Table of crystals of four elements with computed elastic constant C11, volume per atom and elastic constant C12

We computed elastic constant C11, volume per atom and elastic constant C12 with MACE-MPA-0 in MACE for 12 crystals of four elements, and the table gives the results.

```
crystal      structure  C11 (GPa)  volume per atom (Å³)  C12 (GPa)
Li2TaPO6            R3        300                   9.2       50.7
Ti2NiCN2          P3m1        336                   9.3      161.9
ZrRuMo4N6         P3m1        451                  10.3      200.3
HfWCN             P3m1        362                  11.2      111.8
Al5GaAg6O12      P-31m        262                  11.7       87.2
Mn2Co2SiGe       P-6m2        328                  12.0      137.7
NaLaSn2O6       P4/mmm        280                  13.6       76.0
ScIn2BiO6        P-3m1        205                  14.5      131.6
Ni4Pt3SiGe3       P3m1        197                  14.5      150.2
CsKMnH6          F-43m         37                  17.7       20.2
NaScPBr            R3m         78                  24.2       23.6
Al2Ga3Bi2P3        R3m         80                  25.5       36.5
```

For most of these crystals, a larger volume per atom goes along with a lower elastic constant C11. The tendency does not hold for HfWCN and Li2TaPO6. The volume per atom is 11.2 Å³ for HfWCN and 9.2 Å³ for Li2TaPO6, while the elastic constant C11 is 362 GPa and 300 GPa respectively, so the elastic constant C11 of HfWCN is higher. The largest volume per atom in the table belongs to Al2Ga3Bi2P3 (25.5 Å³), the smallest to Li2TaPO6 (9.2 Å³).